We calculated elastic constant C13, formation energy and elastic constant C11 for 9 crystals that contain oxygen with PBEsol, using VASP, and put the results in the table below.

\begin{tabular}{lrrrr}
\hline
crystal & structure & C13 (GPa) & formation energy (eV/atom) & C11 (GPa) \\
\hline
ScAl2InO6 & P-3m1 & 144 & -2.8780 & 311.60 \\
SrZnO2 & R-3m & 51 & -2.0484 & 83.94 \\
Th2ZrO6 & P-3m1 & 159 & -3.7974 & 329.12 \\
NaNO3 & R-3c & 19 & -1.0624 & 62.45 \\
Hf2SiSnO8 & I-4m2 & 144 & -2.8566 & 329.02 \\
HfTiPb2O6 & P4mm & 89 & -2.5365 & 266.72 \\
SrHfAl2O6 & P4/mmm & 110 & -3.0552 & 377.35 \\
Sr2NbSnO6 & P4/mmm & 55 & -2.6089 & 278.94 \\
NbAsO5 & P4/nmm & 62 & -1.9944 & 249.46 \\
\hline
\end{tabular}

- Th2ZrO6 has the highest elastic constant C13 here, 159 GPa. At the other end is NaNO3, with 19 GPa.
- Formation energy and elastic constant C13 mostly pull in opposite directions in this table.
- Hf2SiSnO8 and SrHfAl2O6 don't follow the trend. The formation energy of Hf2SiSnO8 is -2.8566 eV/atom, that of SrHfAl2O6 -3.0552 eV/atom, yet Hf2SiSnO8 has the higher elastic constant C13: 144 GPa against 110 GPa.

One caveat: whether all of these crystals can be made is not something this kind of calculation shows, and some exist only on paper.